### Change in volume per atom and distance to the site's neighbours of point defects in crystals that contain sulfur

For this exercise I calculated the change in volume per atom and distance to the site's neighbours of 16 point defects in crystals that contain sulfur with PET-OMat-S, running UPET, and collected the results in the table below.

| crystal | crystal structure | defect | change in volume (%) | mean distance to neighbours (Å) |
|---|---|---|---|---|
| SnPb4S5 | R-3m | 25% Ga | -6.31 | 2.78 |
| Pb7SeS6 | R-3m | 5.56% Br | 1.52 | 3.23 |
| YCuSO | Pmm2 | N-doped, +1.6% biaxial strain in the (001) plane, cell of 32 atoms | 0.24 | 2.07 |
| Mg4TeS3 | P3m1 | 8.33% Cl | 0.75 | 2.70 |
| FeTeS | Pmn2_1 | 25% Bi | 1.37 | 2.61 |
| Zn3Cd2S5 | R3m | Tl-doped, cell of 30 atoms | 1.40 | 2.67 |
| ZnS | P6_3mc | 6.25% Sb | 3.08 | 2.66 |
| NiSbS | P2_13 | Cu-doped, cell of 24 atoms | 1.24 | 2.55 |
| Zn6Be2TeSeS6 | Pm | Bi-doped, cell of 32 atoms | 3.36 | 2.61 |
| CdCu2GeS4 | Pmn2_1 | Te-doped, cell of 32 atoms | 2.43 | 2.62 |
| PdPtS2 | Pmmm | 8.33% P | 0.08 | 2.30 |
| Cd2HgS3 | P3m1 | 25% In | 2.43 | 2.59 |
| Zn3HgTe2S2 | P3m1 | I-doped, cell of 48 atoms | 1.15 | 2.99 |
| BaMo6S8 | R-3 | 8.33% Bi | 5.01 | 2.98 |
| ZnIn2S4 | spinel | Cu-doped, cell of 28 atoms | -0.45 | 2.37 |
| NaNbS2 | P6_3/mmc | Mg-doped, cell of 32 atoms | -1.50 | 2.69 |

I find no clear connection between change in volume per atom and distance to the site's neighbours among these crystals. No crystal in the table has a distance to the site's neighbours above that of Pb7SeS6 with 5.56% Br (3.23 Å) or below that of N-doped YCuSO (2.07 Å).